# Results for crystals that contain potassium: band gap, density and volume per atom

Calculations with PBE+D3(BJ) in VASP 6.6.1 were carried out for 7 crystals that contain potassium. The table gives the resulting band gap, density and volume per atom.

```
crystal,band gap (eV),density (g/cm³),volume per atom (Å³)
KP2HO6 (R32),0.2,4.06,8.1
KYTiTaO6 (P4mm),0.0,6.07,12.4
KCuO (I4/mmm),1.3,3.37,19.5
K2Al2Se3S (P3m1),0.0,3.07,27.1
KNbCl6 (P2_1),2.2,2.47,29.0
Rb3KSe2Br6Cl6 (R3m),2.0,3.51,30.1
K4SrSe2F2 (P4/mmm),1.2,2.26,35.9
```

A higher density mostly goes together with a smaller volume per atom in this table. One departure from the trend concerns Rb3KSe2Br6Cl6 and K2Al2Se3S. With a density of 3.51 g/cm³, Rb3KSe2Br6Cl6 lies above K2Al2Se3S at 3.07 g/cm³, but its volume per atom, 30.1 Å³, is larger than that of K2Al2Se3S, 27.1 Å³.

The higher density of Rb3KSe2Br6Cl6 compared with K2Al2Se3S, despite its larger volume per atom, follows from its mean atomic mass of 63.64 u, which exceeds the 50.14 u of K2Al2Se3S. Dividing the table into the 3 crystals that contain oxygen and the remainder gives mean volumes per atom of 13.3 Å³ and 30.5 Å³, respectively. The volume per atom ranges from 8.1 Å³ for KP2HO6 to 35.9 Å³ for K4SrSe2F2.